The table below lists the densities of states near the Fermi level I have calculated so far for 10 crystals of space group Pm that contain germanium, using AM05 in VASP. The starting point was a set of structures relaxed earlier with PBEsol. Mean atomic masses follow from the formulas alone. They are not output of the calculations.

```
crystal      mean atomic mass (u)  DOS within 0.2 eV of the Fermi level (states/eV per atom)
CoNi3Si2Ge2                  54.6                                                      0.283
Ti3TaSi3Ge                   60.2                                                      0.599
Ni4SiGe3                     60.1                                                      0.292
CoNiPd2Ge4                   77.6                                                      0.326
ZrTiSiGe                     60.0                                                      0.276
CoPtSiGe                     88.7                                                      0.261
PtIrSiGe                    122.0                                                      0.155
PdPtSiGe                    100.6                                                      0.248
Ni2Pt2Si3Ge                  83.1                                                      0.242
NiPtSiGe                     88.6                                                      0.255
```

Among these results, PtIrSiGe has the lowest density of states near the Fermi level (0.155 states/eV per atom) and Ti3TaSi3Ge the highest density of states near the Fermi level (0.599 states/eV per atom). As far as I can see, the density of states near the Fermi level tends to run against the mean atomic mass: where the mean atomic mass is higher, the density of states near the Fermi level is usually lower. The trend does not hold for Ti3TaSi3Ge and CoNi3Si2Ge2. Although the mean atomic mass of Ti3TaSi3Ge is higher (60.2 u compared with 54.6 u), its density of states near the Fermi level of 0.599 states/eV per atom is higher than the 0.283 states/eV per atom of CoNi3Si2Ge2. I split the table: the mean density of states near the Fermi level is 0.232 states/eV per atom for the 5 crystals that contain platinum and 0.355 states/eV per atom for the remaining ones. Calculations of this kind do not show whether all of these crystals can be made, and some of them exist only on paper.